Crystals of space group P-3m1 that contain palladium: elastic constant C33, elastic constant C13, Poisson's ratio and elastic constant C44

Table below has 9 crystals of space group P-3m1 that contain palladium. Columns: elastic constant C33, elastic constant C13, Poisson's ratio and elastic constant C44. All values calculated with MACE-MPA-0 in MACE 0.3.16.

| crystal | C33 (GPa) | C13 (GPa) | Poisson's ratio | C44 (GPa) |
|---|---|---|---|---|
| FeNi4Pd | 358.8 | 115 | 0.320 | 73 |
| Fe3Co2Pd | 342.8 | 112 | 0.341 | 62 |
| Ni5Pd | 317.6 | 115 | 0.332 | 58 |
| CoCuPd | 302.2 | 95 | 0.321 | 57 |
| FeCoPd | 292.9 | 93 | 0.324 | 58 |
| NiAu2PdSn4 | 162.0 | 58 | 0.355 | 34 |
| PdPtTe2 | 147.5 | 85 | 0.420 | 13 |
| AlPd2Si2 | 143.1 | 109 | 0.434 | 21 |
| CuPdSn2 | 142.9 | 57 | 0.375 | 36 |

Elastic constant C44 and Poisson's ratio tend to move in opposite directions here. There are exceptions. Fe3Co2Pd and CoCuPd go against this. Elastic constant C44: 62 GPa for Fe3Co2Pd, 57 GPa for CoCuPd. Poisson's ratio: 0.341 for Fe3Co2Pd, 0.321 for CoCuPd. So Fe3Co2Pd has the higher elastic constant C44 but the higher Poisson's ratio. For Poisson's ratio, AlPd2Si2 is at the top with 0.434 and FeNi4Pd at the bottom with 0.320. Average Poisson's ratio: 0.328 over the 3 crystals that contain iron, 0.373 over all others.